This brief covers 17 films with (11-20) faces. Their ionisation energy and electron affinity were calculated with PBEsol, run in VASP. All structures were relaxed with PBE before these calculations.

| crystal | crystal structure | film | ionisation energy (eV) | electron affinity (eV) |
|---|---|---|---|---|
| AlInS3(11-20) | R3c | 6.4 Å | 6.149 | 4.981 |
| Al2CS(11-20) | R-3m | 9.6 Å | 4.780 | 4.646 |
| InAlN2(11-20) | P3m1 | 10.0 Å | 5.335 | 4.383 |
| Mg4Te3Se(11-20) | P3m1 | 11.3 Å | 5.872 | 3.464 |
| InSb(11-20) | wurtzite | 4.7 Å | 5.049 | 3.672 |
| InCuO2(11-20) | R3m | 7.0 Å | 4.670 | 4.615 |
| Al2Ga2SbAs3(11-20) | R3m | 10.4 Å | 4.948 | 4.348 |
| SnPbSeS(11-20) | R3m | 8.5 Å | 4.569 | 3.557 |
| In2Te3(11-20) | R-3m | 8.6 Å | 4.935 | 4.888 |
| Pb2SeS(11-20) | R-3m | 4.3 Å | 4.851 | 3.214 |
| AlGa2SbAs2(11-20) | P3m1 | 4.2 Å | 5.242 | 3.781 |
| Li3As(11-20) | P6/mmm | 9.0 Å | 4.073 | 2.978 |
| ZnCd2S3(11-20) | P3m1 | 4.1 Å | 6.098 | 3.838 |
| SiGe(11-20) | R-3m | 7.9 Å, H-capped | 4.596 | 3.554 |
| LiNbS2(11-20) | P6_3/mmc | 8.4 Å | 4.167 | 4.078 |
| Si2GeSnC2(11-20) | P3m1 | 7.1 Å | 4.398 | 4.274 |
| ScAuGe(11-20) | P6_3mc | 8.7 Å | 4.198 | 4.115 |

The ionisation energy of AlInS3(11-20) is the highest in the table, at 6.149 eV, and that of Li3As(11-20) the lowest, at 4.073 eV. The electron affinity does not follow the ionisation energy in any clear way here. The 3 crystals that contain germanium have a mean ionisation energy of 4.397 eV, against 5.053 eV for the others. AlInS3(11-20) and ZnCd2S3(11-20) have nearly the same ionisation energy (6.149 eV and 6.098 eV) but clearly different electron affinity: 4.981 eV against 3.838 eV.